Calculated density of states near the Fermi level and Fermi velocity for crystals that contain nickel

For 7 crystals that contain nickel, the density of states near the Fermi level and Fermi velocity were calculated with PBE, using GPAW 26.7.0, and the results are collected in the following table. All structures were first relaxed with LDA, and the calculations were then performed on them. The mean atomic mass follows from the formula and is therefore not a calculated result.

```
crystal   structure  DOS within 0.2 eV of the Fermi level (states/eV per atom)  mean Fermi velocity (×10⁵ m/s)  mean atomic mass (u)
NiPt3    Cu3Au type                                                        1.5                           3.175                 161.0
NiCuRh2          Cm                                                        1.4                           2.060                  82.0
Co2NiCu          Cm                                                        1.1                           2.334                  60.0
CdNiPt2        C2/m                                                        1.0                           3.352                 140.3
AlNi2Mo     Heusler                                                        0.8                           3.329                  60.1
InNiPt2        C2/m                                                        0.7                           4.093                 140.9
TiNiCu         I4mm                                                        0.5                           3.617                  56.7
```

- NiPt3 shows the highest density of states near the Fermi level in the table (1.5 states/eV per atom), while the lowest belongs to TiNiCu (0.5 states/eV per atom).
- In general, a higher density of states near the Fermi level goes together with a lower Fermi velocity.
- NiPt3 and NiCuRh2 form an exception: with density of states near the Fermi level values of 1.5 states/eV per atom and 1.4 states/eV per atom, the Fermi velocity of NiPt3 (3.175 ×10⁵ m/s) is higher than that of NiCuRh2 (2.060 ×10⁵ m/s).